Densities of states near the Fermi level of crystals that contain strontium

For 11 crystals that contain strontium we have calculated the densities of states near the Fermi level with PBE, using VASP, and the results are collected in the following table. Before these calculations were made, the crystal structures had been relaxed with a different method, PBEsol. Unlike the other columns, the mean atomic mass is not calculated but simply read off from the formula.

```
crystal             DOS within 0.2 eV of the Fermi level (states/eV per atom)  mean atomic mass (u)
Ba4Sr (I4/m)                                                             1.22                127.39
SrCu2Ge2 (I4/mmm)                                                        0.31                 71.99
BaSrTa2O6 (Amm2)                                                         0.24                 68.28
Sr2Cu2SiGe (Pmm2)                                                        0.58                 67.17
Sr2WO4 (I4/mmm)                                                          0.32                 60.44
Sr2HfNbO6 (P4/mmm)                                                       0.23                 54.26
BaSrRu2O6 (Imm2)                                                         0.43                 52.31
Sr2NbSnO6 (I4/m)                                                         0.18                 48.29
SrCaScIrO6 (F-43m)                                                       0.55                 46.09
Sr2TiMoO6 (I4/m)                                                         0.31                 41.51
Sr2VO4 (I4/mmm)                                                          0.32                 41.45
```

In this table, the mean atomic mass and the density of states near the Fermi level show no clear relation to each other. Averaging over the 8 crystals that contain oxygen, we obtain a density of states near the Fermi level of 0.32 states/eV per atom, whereas the rest of the table gives 0.70 states/eV per atom. In the table, Ba4Sr has the highest density of states near the Fermi level and Sr2NbSnO6 the lowest, with values of 1.22 states/eV per atom and 0.18 states/eV per atom respectively.